## Lattice parameter b and lattice parameter a of crystals of space group Fmm2 that contain sulfur

For 8 crystals of space group Fmm2 that contain sulfur, the lattice parameter b and lattice parameter a were calculated with PET-OMat-S+D3(BJ) in UPET 0.3.1. The results are listed in the table below. The mean atomic mass is not a calculated result. It follows directly from the chemical formula.

```
crystal     b (Å)  mean atomic mass (u)  a (Å)
Mg3ZnSe2S2   8.10                    45   8.06
CoCu2SnS4    7.58                    54   7.59
MgZn3Se2S2   7.92                    55   7.88
Zn2Cd2SeS3   8.02                    66   7.97
Cu2WSe2S2    7.80                    76   7.58
Zn2Cd2Se3S   8.21                    78   8.17
Mg2Hg2SeS3   8.33                    78   8.32
Mg2Hg2Se3S   8.52                    90   8.52
```

With some exceptions, the crystals with larger lattice parameters a are also those with larger lattice parameters b. The tendency does not hold for CoCu2SnS4 and Cu2WSe2S2. The lattice parameter a of CoCu2SnS4, 7.59 Å, is larger than that of Cu2WSe2S2, 7.58 Å, but its lattice parameter b, 7.58 Å, is smaller than the 7.80 Å of Cu2WSe2S2. Averaged over the 4 crystals that contain magnesium, the lattice parameter a is 8.20 Å, compared with 7.83 Å for the rest.